We start with 8 crystals of three elements. Their formation energy and density of states near the Fermi level were calculated with PBEsol in the unnamed code, and the table shows the results.

```
crystal           structure  formation energy (eV/atom)  DOS within 0.2 eV of the Fermi level (states/eV per atom)
KWO3       cubic perovskite                      -2.226                                                        0.2
Ti2SiN             P6_3/mmc                      -1.374                                                        0.4
VMo3N4                P-3m1                      -0.770                                                        0.4
TiWGe4               P4/mmm                      -0.226                                                        0.3
Mn2Cd3Te5              R-3m                      -0.130                                                        0.4
AlCu6Rh               P-6m2                      -0.086                                                        0.4
Fe2Co3Ni3             P-4m2                      -0.041                                                        0.8
Al2CuB6                R-3m                       0.027                                                        0.2
```

There is no obvious tendency connecting formation energy and density of states near the Fermi level in this table, so one cannot be used to guess the other.